### Density and volume per atom of crystals that contain indium

10 crystals that contain indium were calculated with r2SCAN-L in VASP. The table gives their density and volume per atom. Mean atomic mass comes from the formula, not from the calculations.

```
crystal          density (g/cm³)  volume per atom (Å³)  mean atomic mass (u)
In2Pd (P4/mmm)              8.54                 21.77                112.02
In2Cu3Ag (P3m1)             8.58                 17.03                 88.02
InAg2 (Cmcm)                9.43                 19.40                110.19
GaInN2 (R-3m)               7.92                 11.14                 53.14
In2Au (P4/mmm)              9.81                 24.08                142.20
Sc3InO (Pm-3m)              5.05                 17.47                 53.14
Ga3In5 (Fmmm)               6.76                 24.06                 97.91
Ga7In (I4/mmm)              6.35                 19.71                 75.36
InCu2 (C2/m)                8.73                 15.33                 80.64
In3AsN2 (I-4m2)             6.37                 19.44                 74.57
```

The volume per atom ranges from 11.14 Å³ for GaInN2 to 24.08 Å³ for In2Au. A larger volume per atom tends to go with a higher mean atomic mass in this set.

The trend breaks for In3AsN2 and In2Cu3Ag. Although the volume per atom of In3AsN2 is larger, at 19.44 Å³ against 17.03 Å³, its mean atomic mass of 74.57 u is lower than the 88.02 u of In2Cu3Ag. With volumes per atom of 24.08 Å³ and 24.06 Å³, In2Au and Ga3In5 are almost equal in volume per atom, while their mean atomic masses of 142.20 u and 97.91 u differ clearly.